### Calculated mean nearest-neighbour distance and surface energy of films with (101) faces

We calculated the mean nearest-neighbour distance and surface energy of 8 films with (101) faces. The calculations used MEAM and were run in LAMMPS.

```json
[
  {"crystal": "Al3Fe4(101)", "crystal structure": "I4/mmm", "film": "8.7 Å", "mean nearest-neighbour distance (Å)": 2.49, "surface energy (J/m²)": 2.0},
  {"crystal": "AlNi(101)", "crystal structure": "CsCl type", "film": "12.2 Å", "mean nearest-neighbour distance (Å)": 2.49, "surface energy (J/m²)": 1.7},
  {"crystal": "Ni2Pd(101)", "crystal structure": "I4/mmm", "film": "12.9 Å", "mean nearest-neighbour distance (Å)": 2.51, "surface energy (J/m²)": 1.8},
  {"crystal": "V8Pt(101)", "crystal structure": "I4/mmm", "film": "5.7 Å", "mean nearest-neighbour distance (Å)": 2.53, "surface energy (J/m²)": 2.7},
  {"crystal": "NiPt(101)", "crystal structure": "P4/mmm", "film": "13.0 Å", "mean nearest-neighbour distance (Å)": 2.60, "surface energy (J/m²)": 1.7},
  {"crystal": "FePt(101)", "crystal structure": "P4/mmm", "film": "8.7 Å", "mean nearest-neighbour distance (Å)": 2.60, "surface energy (J/m²)": 2.3},
  {"crystal": "CoPt(101)", "crystal structure": "P4/mmm", "film": "13.1 Å", "mean nearest-neighbour distance (Å)": 2.61, "surface energy (J/m²)": 1.9},
  {"crystal": "TiAl(101)", "crystal structure": "P4/mmm", "film": "9.2 Å", "mean nearest-neighbour distance (Å)": 2.79, "surface energy (J/m²)": 1.5}
]
```

Here the mean nearest-neighbour distance and the surface energy seem unrelated. Neither tracks the other in a clear way.